Young's modulus, mean nearest-neighbour distance and bulk modulus, computed for crystals of four elements

Listed here are 17 crystals of four elements with their Young's modulus, mean nearest-neighbour distance and bulk modulus. The values come from calculations with PET-OMat-S, run in UPET 0.3.1.

| crystal | structure | Young's modulus (GPa) | mean nearest-neighbour distance (Å) | bulk modulus (GPa) |
|---|---|---|---|---|
| BaFe2AsP | I4mm | 111.89 | 2.4621 | 79.12 |
| Ta3Nb3C2N4 | C2 | 397.97 | 2.1064 | 283.20 |
| GeSnPbC | P-4m2 | 65.53 | 2.4407 | 58.49 |
| TaGaCd2P4 | Pmm2 | 48.98 | 2.4233 | 62.43 |
| Ti2NbMoSi8 | C222 | 290.61 | 2.5259 | 165.37 |
| ScMn6Si3Sn3 | P-6m2 | 188.61 | 2.5867 | 113.85 |
| SiGe2Sn3N8 | C2/m | 291.68 | 2.0016 | 189.79 |
| Nb2CoCuSn2 | P3m1 | 141.18 | 2.6287 | 127.37 |
| Si3GeSn2C4 | P3m1 | 205.02 | 2.0322 | 129.57 |
| Mg3HgTe2Se2 | Pmmm | 47.45 | 2.8559 | 49.54 |
| Ti3VAl6Ni2 | P2/m | 151.13 | 2.5674 | 127.64 |
| Ti3TaNb4Ru8 | P4mm | 205.38 | 2.6873 | 216.15 |
| Zr2SiGeS2 | P-4m2 | 205.83 | 2.6436 | 120.01 |
| Mg2ZrVS6 | R3 | 72.37 | 2.4453 | 71.17 |
| IrRuSiGe | Pmn2_1 | 236.04 | 2.4760 | 199.94 |
| ScMn2BiO6 | R3 | 151.31 | 2.0435 | 125.63 |
| TaNbMoSi6 | P222_1 | 324.76 | 2.5621 | 187.71 |

A higher bulk modulus goes, on the whole, with a higher Young's modulus. Compared with ScMn6Si3Sn3, Nb2CoCuSn2 has a higher bulk modulus, 127.37 GPa against 113.85 GPa. Even so, its Young's modulus of 141.18 GPa is lower than that of ScMn6Si3Sn3, 188.61 GPa. A mean Young's modulus of 271.98 GPa holds for the 5 crystals that contain niobium. For the remaining crystals it is 147.99 GPa.